Below you'll find the mean nearest-neighbour distance and net spin moment per atom of 20 crystals that contain molybdenum. Everything was calculated in VASP 6.6.1 at the PBE level.

```
crystal       structure  mean nearest-neighbour distance (Å)  net moment per atom (μB)
Cs2Mo              Pnma                               4.1242                     1.837
Cr4MoN5            R-3m                               2.0787                     1.037
AlFe3Mo3Ge           Pm                               2.5897                     0.758
Ba2MnMoO6        I4/mmm                               2.1593                     0.467
HfMoSe4          P4/mmm                               2.7660                     0.343
TaV2MoO6             R3                               2.0042                     0.310
KIn2MoF6          Fm-3m                               2.3489                     0.300
Cs2NaMoF6         Fm-3m                               2.3376                     0.300
NbCoMo2O10         P4mm                               1.7641                     0.286
MgMo2P2O10           P1                               1.6647                     0.267
FeMo6Se8            R-3                               2.5239                     0.237
NaLi2CuMoSe4      P-42m                               2.5378                     0.222
Fe2MoB4            Immm                               1.9445                     0.205
FeCoMo4B4          P4/m                               2.1223                     0.200
Ti4WMo3C4N4        P3m1                               2.1674                     0.199
CrMoS6            Fm-3m                               2.2691                     0.157
CsMo2O6           Fd-3m                               2.0884                     0.107
AlCoMo6            Pm-3                               2.5288                     0.077
Al2CoPtMo12        Fm-3                               2.5416                     0.038
ZrMnOsMo          I-4m2                               2.7330                     0.000
```

The largest net spin moment per atom in the table belongs to Cs2Mo, at 1.837 μB, and the smallest to ZrMnOsMo, at 0.000 μB. Sorting by net spin moment per atom doesn't put mean nearest-neighbour distance in any recognisable order here. Averaged over the 3 crystals that contain caesium, net spin moment per atom comes to 0.748 μB. For all the others it's 0.300 μB.